For 9 crystals that contain bismuth, the density of states near the Fermi level and density were calculated with PBE using VASP, and the results are collected in the table below.

```
crystal             DOS within 0.2 eV of the Fermi level (states/eV per atom)  density (g/cm³)
Al3Ga2BiAs4 (R3m)                                                         0.0              4.8
Sr2NbBiS6 (P4/mmm)                                                        0.1              4.3
Zn6AlBi (R-3m)                                                            0.4              7.0
Cd2AgAuBi2 (R3m)                                                          0.4              9.9
Ti4GaBiC2 (P-6m2)                                                         0.5              6.9
MnCrBi2 (P-3m1)                                                           0.5              9.2
LaInBi (I4_1md)                                                           0.5              7.7
CoRhBiAs (P3m1)                                                           0.7             10.4
SmCuBiO4 (I4mm)                                                           0.7              8.3
```

CoRhBiAs tops the table for density with 10.4 g/cm³, while Sr2NbBiS6 comes last with 4.3 g/cm³. Sorting the table by density of states near the Fermi level shows the density generally increasing as well, with some exceptions. For Ti4GaBiC2 and Cd2AgAuBi2 the pattern is reversed: Ti4GaBiC2 has the higher density of states near the Fermi level (0.5 states/eV per atom vs 0.4 states/eV per atom) but the lower density (6.9 g/cm³ vs 9.9 g/cm³). These results say nothing about whether every crystal listed can actually be made. Some are known only as calculated structures.